Below are the calculated minimum direct gap, electron affinity and ionisation energy of 10 sheets that contain selenium. All values were obtained with vdW-DF-cx in VASP 6.6.1. The geometries used here had been relaxed with PBE+D3(BJ).

| crystal | form | minimum direct gap (eV) | electron affinity (eV) | ionisation energy (eV) |
|---|---|---|---|---|
| GeSn2Se6 | 3 layers | 0.25 | 5.613 | 5.863 |
| SnSe2 | 5 layers | 0.77 | 5.454 | 5.902 |
| ZrHf2Se6 | 2 layers | 0.46 | 5.235 | 5.558 |
| In2SeS | 2 layers | 1.21 | 4.699 | 5.884 |
| PtSe2 | single layer | 1.53 | 4.445 | 5.758 |
| Mo2Se3S | 2 layers | 1.31 | 4.362 | 5.511 |
| GeAsSe | 3 layers | 1.66 | 4.087 | 5.625 |
| WMoSe4 | 2 layers | 1.31 | 4.030 | 5.132 |
| Al2TeSe | 2 layers | 1.88 | 4.009 | 5.425 |
| WSe2 | 2 layers | 1.62 | 3.835 | 5.080 |

The highest ionisation energy in the table belongs to SnSe2, at 5.902 eV. The lowest ionisation energy belongs to WSe2, at 5.080 eV. Crystals with a higher ionisation energy tend to have a larger electron affinity. PtSe2 and ZrHf2Se6 run against this tendency: PtSe2 has the higher ionisation energy (5.758 eV against 5.558 eV), yet its electron affinity is smaller (4.445 eV against 5.235 eV).